Project table of point defects in crystals that contain aluminium with density of states near the Fermi level and distance to the site's neighbours

The table below lists the density of states near the Fermi level and distance to the site's neighbours of 19 point defects in crystals that contain aluminium, all calculated with PBEsol in Quantum ESPRESSO.

\begin{tabular}{lrrrr}
\hline
crystal & crystal structure & defect & DOS within 0.4 eV of the Fermi level (states/eV per atom) & mean distance to neighbours (Å) \\
\hline
HfAlN & Pmn2\_1 & 25\% C & 0.18 & 2.003 \\
TiTa7Al2C6 & P3m1 & 16.7\% N & 0.33 & 2.174 \\
Ta3AlC2 & P6\_3/mmc & 16.7\% Zr & 0.30 & 2.227 \\
Hf4AlN3 & P6\_3/mmc & 16.7\% C & 0.25 & 2.237 \\
TiNbAlC & P-3m1 & 25\% Zr & 0.35 & 2.239 \\
Zr2Al4C5 & R-3m & 25\% Cd & 0.32 & 2.322 \\
Al6Ni5Rh & P4/mmm & 16.7\% Si & 0.36 & 2.394 \\
AlNi & CsCl type & 6.25\% Ga & 0.45 & 2.482 \\
Al3Ga4BAs4N4 & P3m1 & Sb-doped, cell of 32 atoms & 0.16 & 2.512 \\
MnAlGe & P4/nmm & 12.5\% Si & 0.57 & 2.552 \\
Hf3Al2WC2 & P3m1 & 25\% Si & 0.41 & 2.602 \\
Al2CoCu & P4/mmm & 12.5\% Mn & 0.45 & 2.662 \\
Ti3Al2Cu2 & I4mm & 25\% Pt & 0.75 & 2.726 \\
AlRu & P4/mmm & 25\% Ga, +3\% biaxial strain in the (001) plane & 0.76 & 2.780 \\
Nb6AlAs & Pm-3 & P-doped, cell of 32 atoms & 0.97 & 2.813 \\
Nb2AlCu & Pmmm & 25\% Zn, +1\% biaxial strain in the (001) plane & 0.61 & 2.817 \\
Ti2AlN & P6\_3/mmc & 25\% Zn & 0.45 & 2.874 \\
Nb2AlC & P6\_3/mmc & Si-doped, cell of 32 atoms & 0.36 & 2.945 \\
CaAl2 & cubic Laves & 6.25\% Zr & 0.48 & 3.252 \\
\hline
\end{tabular}

Of all the entries, P-doped Nb6AlAs has the highest density of states near the Fermi level, at 0.97 states/eV per atom, and Sb-doped Al3Ga4BAs4N4 has the lowest, at 0.16 states/eV per atom. The density of states near the Fermi level and the distance to the site's neighbours mostly rise together here, with a few crystals out of step. For MnAlGe with 12.5% Si and Si-doped Nb2AlC the rule breaks down. The density of states near the Fermi level is 0.57 states/eV per atom for MnAlGe with 12.5% Si and 0.36 states/eV per atom for Si-doped Nb2AlC, while the distance to the site's neighbours is 2.552 Å for MnAlGe with 12.5% Si and 2.945 Å for Si-doped Nb2AlC, so the distance to the site's neighbours of MnAlGe with 12.5% Si is smaller. Another case is TiTa7Al2C6 with 16.7% N against Sb-doped Al3Ga4BAs4N4. With 0.33 states/eV per atom, TiTa7Al2C6 with 16.7% N has a higher density of states near the Fermi level than Sb-doped Al3Ga4BAs4N4 with 0.16 states/eV per atom, and still the distance to the site's neighbours of TiTa7Al2C6 with 16.7% N, 2.174 Å, is smaller than that of Sb-doped Al3Ga4BAs4N4, 2.512 Å. The 4 crystals that contain nitrogen have a mean density of states near the Fermi level of 0.26 states/eV per atom. The others average 0.50 states/eV per atom.